**Films with (11-20) faces: band gap and surface energy**

For 16 films with (11-20) faces, the table gives band gap and surface energy as calculated with PBE in GPAW.

| crystal | crystal structure | film | band gap (eV) | surface energy (J/m²) |
|---|---|---|---|---|
| MgCd2Te3(11-20) | P3m1 | 4.7 Å | 2.20 | 0.20 |
| ZnSiN2(11-20) | R3m | 6.2 Å | 1.41 | 1.04 |
| AlGaBiAs(11-20) | R3m | 4.3 Å | 1.33 | 0.31 |
| Mg2PBr(11-20) | R3m | 16.9 Å | 0.86 | 0.35 |
| Ga2InBiAs2(11-20) | P3m1 | 6.4 Å | 0.32 | 0.33 |
| In2CS(11-20) | R3m | 11.5 Å | 0.31 | 0.72 |
| AgSbTe2(11-20) | R-3m | 8.7 Å | 0.29 | 0.25 |
| K4ZnP2(11-20) | R-3m | 8.5 Å | 0.28 | 0.31 |
| YGa2(11-20) | P6/mmm | 6.3 Å | 0.00 | 1.17 |
| HfGaAu(11-20) | P-6m2 | 6.7 Å | 0.00 | 1.47 |
| ZrHf(11-20) | WC type | 6.4 Å | 0.00 | 1.76 |
| SiC(11-20) | R-3m | 6.2 Å | 0.00 | 2.35 |
| ZrS(11-20) | WC type | 3.5 Å | 0.00 | 1.34 |
| CoNiSi4(11-20) | R-3m | 7.6 Å | 0.00 | 1.47 |
| MoC(11-20) | WC type | 8.8 Å | 0.00 | 3.35 |
| AlCo(11-20) | R-3m | 8.1 Å | 0.00 | 1.81 |

Surface energy and band gap tend to move in opposite directions, a higher surface energy mostly paired with a smaller band gap. Against this tendency, ZnSiN2(11-20) has a higher surface energy than AgSbTe2(11-20) (1.04 J/m² against 0.25 J/m²) and yet a larger band gap (1.41 eV against 0.29 eV). The highest surface energy in the table belongs to MoC(11-20), 3.35 J/m², the lowest to MgCd2Te3(11-20), 0.20 J/m².